The following table reports calculated mean nearest-neighbour distance and formation energy for 6 crystals of space group P-6, obtained with LDA in CP2K 2026.2. The mean atomic mass is determined by the composition and is therefore not an outcome of the calculations.

| crystal | mean atomic mass (u) | mean nearest-neighbour distance (Å) | formation energy (eV/atom) |
|---|---|---|---|
| Ca3Ag3Bi2P | 99 | 2.80 | -0.70 |
| Ca3Ag3As2P | 69 | 2.73 | -0.86 |
| V3Ga3P8 | 44 | 2.29 | -0.02 |
| V3Ga3N8 | 34 | 1.78 | -0.78 |
| Si3Ge3N8 | 30 | 1.75 | -0.98 |
| LaYH6O6 | 24 | 1.19 | -2.25 |

Of all entries, the mean nearest-neighbour distance is largest for Ca3Ag3Bi2P, at 2.80 Å, and smallest for LaYH6O6, at 1.19 Å. The order of the crystals by mean nearest-neighbour distance reproduces their order by mean atomic mass exactly.